# Table: densities of crystals of three elements

Calculations with PBEsol in VASP gave the densities listed here. The table holds 16 crystals of three elements. Mean atomic mass comes from the formula alone. No calculation is needed.

| crystal | mean atomic mass (u) | density (g/cm³) |
|---|---|---|
| CuPt4Ir (I422) | 172.68 | 19.14 |
| MnFeAu2 (Pmmm) | 126.18 | 14.06 |
| NdPt2Si2 (I4/mmm) | 118.11 | 11.44 |
| AlBiO3 (R-3c) | 56.79 | 8.80 |
| LuSeF (R-3m) | 90.98 | 7.71 |
| DyScTe2 (R-3m) | 115.66 | 7.20 |
| PtRuS4 (Cmmm) | 70.73 | 6.71 |
| Ge2Sn5C3 (R3m) | 77.48 | 6.38 |
| Nb3VO8 (Cmmm) | 38.14 | 5.63 |
| Zn3BeO4 (I-42m) | 33.64 | 5.40 |
| Mg4Zn3O7 (Cm) | 28.95 | 5.05 |
| CoNiSi4 (R-3m) | 38.33 | 5.03 |
| AlCuSe2 (P-4m2) | 62.12 | 4.84 |
| Mn2ZnS4 (spinel) | 43.36 | 4.50 |
| LaCeCl6 (P-6) | 61.47 | 4.02 |
| NaLiSe (half-Heusler) | 36.30 | 2.73 |

As a rule, a higher mean atomic mass comes with a higher density. The rule is not strict. Compare LaCeCl6 with Zn3BeO4. LaCeCl6 has the higher mean atomic mass: 61.47 u against 33.64 u. Its density is lower, though: 4.02 g/cm³ against 5.40 g/cm³. Density is mean atomic mass divided by volume per atom. LaCeCl6 has the heavier atoms, but also the larger volume per atom: 25.369 Å³ against 10.347 Å³ for Zn3BeO4. The volume wins, and LaCeCl6 is less dense. CuPt4Ir has the highest density, at 19.14 g/cm³. NaLiSe has the lowest, at 2.73 g/cm³. 3 crystals here contain platinum. Their mean density is 12.43 g/cm³. For the others, it is 6.26 g/cm³.